# Maximum atomic spin moments for a set of crystals that contain caesium

In the table below, 9 crystals that contain caesium are listed together with their maximum atomic spin moments, which were calculated with r2SCAN using VASP. All calculations were performed on structures previously relaxed with PBEsol. The values of the mean atomic mass follow directly from the chemical formula and are not calculated results.

| crystal | structure | mean atomic mass (u) | max. spin moment of an atom (μB) |
|---|---|---|---|
| Cs3HoBr6 | Fm-3m | 104 | 3.860 |
| Cs2HfVBr6 | P-3m1 | 97 | 2.084 |
| Cs2HfTiBr6 | P-3m1 | 97 | 1.498 |
| CsMnAs | P4/nmm | 88 | 3.801 |
| Cs2NiO2 | I4/mmm | 71 | 1.274 |
| CsMnCl3 | R-3m | 59 | 4.519 |
| Cs2MnF6 | Fm-3m | 48 | 2.775 |
| Cs2TiInH6 | Fm-3m | 43 | 0.773 |
| CsKMnF4 | I4mm | 43 | 4.611 |

CsKMnF4 is found to have the largest maximum atomic spin moment in the table (4.611 μB), while Cs2TiInH6 has the smallest (0.773 μB). The values of the maximum atomic spin moment and of the mean atomic mass show no evident relation to each other in this table. The mean maximum atomic spin moment is 3.926 μB among the 4 crystals that contain manganese and 1.898 μB among those that do not.